For this exercise we computed the density and Fermi velocity of 12 crystals of space group Amm2 with r2SCAN, using VASP 6.6.1, and collected the results in the following table.

| crystal | density (g/cm³) | mean Fermi velocity (×10⁵ m/s) |
|---|---|---|
| CsSN | 3.8 | 2.981 |
| YNbCoAu | 9.7 | 3.836 |
| ZrNbPt2 | 13.6 | 3.998 |
| VCrB2 | 6.0 | 3.620 |
| ZrNbCu2 | 8.0 | 2.101 |
| TiVB2 | 5.1 | 3.832 |
| ZrNbZn2 | 7.5 | 3.190 |
| YIrC2 | 9.3 | 4.151 |
| CsNO | 4.3 | 1.739 |
| ZrNbIr2 | 13.6 | 4.155 |
| YCoC2 | 6.0 | 2.342 |
| VWB2 | 11.0 | 4.875 |

There is a general tendency in the table for the density to increase as the Fermi velocity increases. You can see an exception in TiVB2 and ZrNbCu2: TiVB2 has the higher Fermi velocity of the two, 3.832 ×10⁵ m/s compared with 2.101 ×10⁵ m/s, and still its density (5.1 g/cm³) is lower than that of ZrNbCu2 (8.0 g/cm³).